The table covers 11 crystals of space group Imm2 that contain sulfur. Its columns give the band gaps, as calculated with PBEsol in GPAW. Before the calculations, all structures were relaxed with PBE. The mean atomic mass is not a calculated result. It follows from the chemical formula.

```
crystal     band gap (eV)  mean atomic mass (u)
Mg3Se2S             2.506                    44
Mg4Te2SeS           0.927                    58
Zn3Se2S             1.231                    64
Sn2TeS3             0.000                    77
Na2Bi2SeS3          0.681                    80
ZnCd2TeS2           0.396                    80
InSbTeS2            0.262                    86
Cd3TeSeS            0.327                    96
HfReTe2S2           0.000                   114
GeBi2Te2S2          0.000                   116
SnBi2Se2S           0.000                   121
```

The mean atomic mass and the band gap tend to move in opposite directions. A higher mean atomic mass usually goes with a smaller band gap. Cd3TeSeS goes against this tendency when set beside Sn2TeS3. Its mean atomic mass is higher (96 u against 77 u). Its band gap is larger (0.327 eV against 0.000 eV). The mean band gap is 0.273 eV for the 7 crystals that contain tellurium. It is 1.105 eV for the rest. Some of these crystals exist only on paper. Calculations of this kind do not show which of them can be made.